Formation energy and estimated Vickers hardness of crystals that contain aluminium

The following 6 crystals that contain aluminium are listed with their formation energy and estimated Vickers hardness, as calculated with PBEsol in the program GPAW 26.7.0.

| crystal | formation energy (eV/atom) | estimated Vickers hardness (GPa) |
|---|---|---|
| Al3P2N (P3m1) | -0.572 | 7.21 |
| AlP (wurtzite) | -0.576 | 6.62 |
| Al2GaAs3 (I-4m2) | -0.389 | 6.05 |
| Al4SbAsP2 (Pmm2) | -0.386 | 5.88 |
| Al3AsPN (P3m1) | -0.477 | 5.73 |
| Al3GaSb2As2 (Cmm2) | -0.231 | 5.11 |

The formation energy ranges from -0.576 eV/atom for AlP to -0.231 eV/atom for Al3GaSb2As2. As a rule, a higher formation energy goes with a lower estimated Vickers hardness, though the pattern is not strict. Al3P2N and AlP go against this tendency. The formation energy of Al3P2N is higher (-0.572 eV/atom against -0.576 eV/atom), while its estimated Vickers hardness is higher: 7.21 GPa against 6.62 GPa. Whether every one of these crystals can actually be made is not something these calculations reveal. Some are known only on paper.